**Calculated defect formation energy, gap between filled and empty levels and outward shift of the neighbours for point defects in crystals that contain yttrium**

The defect formation energy, gap between filled and empty levels and outward shift of the neighbours of 10 point defects in crystals that contain yttrium are given in the table. All of them were obtained from calculations with PBE in VASP.

\begin{tabular}{lrrrrr}
\hline
crystal & crystal structure & defect & defect formation energy (eV) & gap between filled and empty levels (eV) & mean outward shift of neighbours (Å) \\
\hline
LaYAl2O6 & R32 & Y-on-Al antisite, cell of 40 atoms & 1.25 & 4.599 & 0.2 \\
LuYO3 & R32 & O vacancy (site 2 of 2), cell of 29 atoms & 6.57 & 1.367 & 0.0 \\
YAl2InN4 & P-42m & Al-on-Y antisite, cell of 32 atoms & -0.18 & 1.250 & -0.3 \\
LaYTa2O8 & P2 & O vacancy (site 2 of 4), cell of 23 atoms & 6.50 & 1.063 & -0.2 \\
Y4AsClO4 & P2/m & O vacancy (site 2 of 2), cell of 29 atoms & 6.28 & 0.596 & 0.1 \\
YSc3O6 & R3 & Sc vacancy (site 3 of 3), cell of 39 atoms & 12.81 & 0.315 & 0.2 \\
Cs2NaYF6 & Fm-3m & Cs vacancy, cell of 29 atoms & 6.41 & 0.000 & 0.1 \\
YAlIn2N4 & P3m1 & N vacancy (next to 1 Al), +1.5\% biaxial strain in the (0001) plane, cell of 31 atoms & 3.41 & 0.000 & 0.0 \\
YPdSb & half-Heusler & Sb vacancy, cell of 23 atoms & 3.80 & 0.000 & 0.1 \\
Y3GaN4 & P3m1 & N vacancy (site 3 of 4), cell of 31 atoms & 1.27 & 0.000 & 0.1 \\
\hline
\end{tabular}

The defect formation energy is highest for the Sc vacancy in YSc3O6 (12.81 eV) and lowest for the Al-on-Y antisite in YAl2InN4 (-0.18 eV). There is no clear pattern linking the defect formation energy to the outward shift of the neighbours in these data. Each defect is neutral, and its energy is counted relative to the pure elements for any atoms added or removed.